Crystals of the WC type: lattice parameter c, Poisson's ratio and elastic constant C12

Below are 6 crystals of the WC type with their lattice parameter c, Poisson's ratio and elastic constant C12. All values are calculated: LDA, run in SIESTA.

| crystal | c (Å) | Poisson's ratio | C12 (GPa) |
|---|---|---|---|
| MoN | 2.82 | 0.2884 | 202.67 |
| NbN | 2.85 | 0.2276 | 235.31 |
| TaN | 2.85 | 0.2182 | 237.37 |
| HfS | 3.38 | 0.2524 | 116.24 |
| ZrS | 3.41 | 0.2474 | 102.14 |
| SnS | 3.75 | 0.3557 | 40.75 |

Crystals with a larger lattice parameter c mostly have a lower elastic constant C12. Compare TaN and MoN. The lattice parameter c of TaN is larger (2.85 Å against 2.82 Å), but its elastic constant C12, 237.37 GPa, is higher than that of MoN, 202.67 GPa. I split the table: 3 crystals contain sulfur, with a mean elastic constant C12 of 86.38 GPa. The rest have a mean of 225.12 GPa. TaN has the highest elastic constant C12 in the table, 237.37 GPa. SnS has the lowest, 40.75 GPa.